Computed volumes per atom for crystals that contain antimony

This table brings together 9 crystals that contain antimony and reports their volumes per atom, which we compute with PBEsol in the unnamed plane-wave code. The mean atomic mass does not come from the calculations but follows directly from the formula.

| crystal | structure | mean atomic mass (u) | volume per atom (Å³) |
|---|---|---|---|
| AlGa4SbAsP3 | Cm | 59.55 | 22.2 |
| AlGa3SbAsP2 | Aem2 | 61.85 | 22.7 |
| AlGa3SbAsP2 | Pm | 61.85 | 22.7 |
| NbSb2O3 | P4/mmm | 64.07 | 15.1 |
| GaSb3P4 | Cm | 69.86 | 21.3 |
| ZnSb | Pbca | 93.57 | 23.8 |
| AlGa2In3Sb6 | P3m1 | 103.45 | 31.7 |
| GaIn4Sb3As2 | R3m | 104.41 | 30.8 |
| LaPtSb | half-Heusler | 151.92 | 25.8 |

Crystals with a higher mean atomic mass tend to have a larger volume per atom as well. GaSb3P4 and AlGa3SbAsP2 (Aem2) run against this trend: GaSb3P4 has the higher mean atomic mass (69.86 u against 61.85 u), yet its volume per atom is smaller, 21.3 Å³ against 22.7 Å³. A further exception involves NbSb2O3 and AlGa4SbAsP3. The mean atomic mass of NbSb2O3 is higher than that of AlGa4SbAsP3 (64.07 u versus 59.55 u), but the volume per atom of NbSb2O3, at 15.1 Å³, is smaller than the 22.2 Å³ of AlGa4SbAsP3. NbSb2O3 has the smallest volume per atom of the set and AlGa2In3Sb6 the largest, with 15.1 Å³ and 31.7 Å³.